We calculated the band gap, ionisation energy and electron affinity for 11 films with (11-20) faces and collected the results in the table below. The method was PBE+D3(BJ), and the program was SIESTA 5.4.2. As a first step, done beforehand, the crystal structures had been relaxed with PBEsol.

```
crystal           crystal structure   film  band gap (eV)  ionisation energy (eV)  electron affinity (eV)
Mg3ZnSe4(11-20)                R-3m  9.6 Å          0.762                    4.67                    3.91
GaInSb2(11-20)                 P3m1  4.4 Å          1.359                    4.90                    3.54
Al5Sb4As(11-20)                 R3m  4.3 Å          1.535                    5.04                    3.50
In2AsP(11-20)                   R3m  4.2 Å          1.738                    5.16                    3.42
HgCdTe2(11-20)                 P3m1  6.9 Å          1.794                    5.19                    3.40
MgZnO2(11-20)                   R3m  6.5 Å          2.206                    5.29                    3.08
GaInN2(11-20)                  P3m1  6.7 Å          1.027                    5.37                    4.34
Na3I2Br(11-20)                P-6m2  6.5 Å          3.768                    5.60                    1.83
Be2CdHgS4(11-20)               P3m1  7.5 Å          2.057                    5.65                    3.60
MgZnSeS(11-20)                  R3m  6.0 Å          2.780                    5.89                    3.11
LiAlO2(11-20)                  R-3m  5.6 Å          3.551                    5.94                    2.39
```

The largest band gap in the table belonged to Na3I2Br(11-20), with 3.768 eV, and the smallest to Mg3ZnSe4(11-20), with 0.762 eV. Next we compared the electron affinity with the band gap. Crystals with a larger electron affinity mostly had a smaller band gap, though not in every case. The trend did not hold for every pair. Be2CdHgS4(11-20) had the larger electron affinity (3.60 eV against 3.50 eV), yet its band gap (2.057 eV) was larger than that of Al5Sb4As(11-20) (1.535 eV). Among the crystals, 3 contain indium. Their mean band gap was 1.375 eV, while the others had a mean band gap of 2.307 eV.